The table below lists the longitudinal speed of sound, Young's modulus and Poisson's ratio of 12 crystals of two elements. All values were calculated with rev-vdW-DF2 in CP2K 2026.2.

```
crystal    structure  longitudinal speed of sound (km/s)  Young's modulus (GPa)  Poisson's ratio
AgCl     zinc blende                                 2.8                   1.47            0.493
Au3N       ReO3 type                                 3.2                  53.42            0.416
BaSe3         P4/mbm                                 3.8                  67.35            0.249
InAs     zinc blende                                 3.9                  60.97            0.294
CaTe       rock salt                                 4.1                  63.05            0.232
ZnSe     zinc blende                                 4.3                  67.40            0.309
AlSb     zinc blende                                 4.6                  72.39            0.254
PtAs2           Pa-3                                 4.9                 208.81            0.245
YAl2     cubic Laves                                 6.4                 143.28            0.203
SiO2          P6_222                                 9.0                 130.00            0.333
ScN        rock salt                                 9.9                 383.50            0.189
TiB2          P6/mmm                                11.5                 581.14            0.121
```

At 581.14 GPa, the Young's modulus of TiB2 is the highest in the table. At the other end stands AgCl, with 1.47 GPa. Where the longitudinal speed of sound is higher, the Young's modulus is usually higher too. Compare SiO2 with PtAs2. The longitudinal speed of sound is 9.0 km/s for SiO2 and 4.9 km/s for PtAs2. The Young's modulus, however, is 130.00 GPa for SiO2 and 208.81 GPa for PtAs2, so it is lower for SiO2.